# Crystals that contain silver: bulk modulus, Poisson's ratio and Young's modulus

These 16 crystals that contain silver are listed with their bulk modulus, Poisson's ratio and Young's modulus, which we calculated with PET-OMAD-S in UPET. The formula alone gives the mean atomic mass. It does not depend on the calculations.

\begin{tabular}{lrrrr}
\hline
crystal & mean atomic mass (u) & bulk modulus (GPa) & Poisson's ratio & Young's modulus (GPa) \\
\hline
Ag3Rh (Cu3Au type) & 107 & 146 & 0.3880 & 98.0 \\
Ag3Pt (P6\_3/mmc) & 130 & 142 & 0.3489 & 128.5 \\
Ag3Pd (Cu3Au type) & 108 & 130 & 0.3569 & 111.7 \\
Zn7Ag (P-6m2) & 71 & 103 & 0.3335 & 103.1 \\
Al2CuAg (R3m) & 56 & 101 & 0.4043 & 57.8 \\
MgZnAg6 (P4/mmm) & 92 & 100 & 0.3327 & 100.6 \\
Al5Ag3 (P4/mmm) & 57 & 93 & 0.3862 & 63.6 \\
Ag2SiO3 (Cmcm) & 49 & 71 & 0.3278 & 73.6 \\
Mg4NiAg3Sb4 (P-43m) & 81 & 67 & 0.3351 & 66.6 \\
GaAgTeSe (P3m1) & 96 & 66 & 0.4068 & 37.0 \\
AgSbTe2 (R-3m) & 121 & 54 & 0.3227 & 57.1 \\
Li2AgSn (F-43m) & 60 & 52 & 0.3134 & 58.4 \\
LaAgPb5 (P4/mmm) & 183 & 45 & 0.4294 & 19.3 \\
Cs2AgAsBr6 (Fm-3m) & 93 & 27 & 0.3333 & 26.9 \\
K2AgP (Cmcm) & 54 & 24 & 0.2619 & 33.6 \\
InAgI2 (I4/mcm) & 119 & 22 & 0.3481 & 20.3 \\
\hline
\end{tabular}

Looking at Young's modulus, the range runs from 19.3 GPa for LaAgPb5 up to 128.5 GPa for Ag3Pt. As the Young's modulus goes up, the bulk modulus mostly goes up with it. The trend fails for Ag2SiO3 and Al2CuAg. Ag2SiO3 leads in Young's modulus, 73.6 GPa to 57.8 GPa, and yet its bulk modulus of 71 GPa is lower than the 101 GPa of Al2CuAg.